**Band gaps in a set of crystals of space group I-4m2**

Using VASP 6.6.1 at the DD-RSH-CAM level, I obtained the band gaps for 8 crystals of space group I-4m2, as tabulated below. The geometries come from an earlier relaxation with HSE06, not from the method used for the properties. Unlike the other columns, the mean atomic mass requires no calculation and is derived from the formula alone.

```
crystal    mean atomic mass (u)  band gap (eV)
TiGeO4                    30.75           5.39
TiSnO4                    38.43           5.28
TiSiO4                    23.32           5.04
TaVBi2O8                  64.82           5.01
Mg2Cd3S5                  54.61           3.85
Sc3Ga5N8                  37.22           3.61
Mg2Cd3Se5                 78.07           2.99
Mg2Cd3Te5                102.38           2.61
```

I observe a tendency for the mean atomic mass to decrease as the band gap increases, with some exceptions. An exception is found for TaVBi2O8 and Sc3Ga5N8: the band gap of TaVBi2O8 is larger (5.01 eV against 3.61 eV), yet its mean atomic mass is higher (64.82 u against 37.22 u).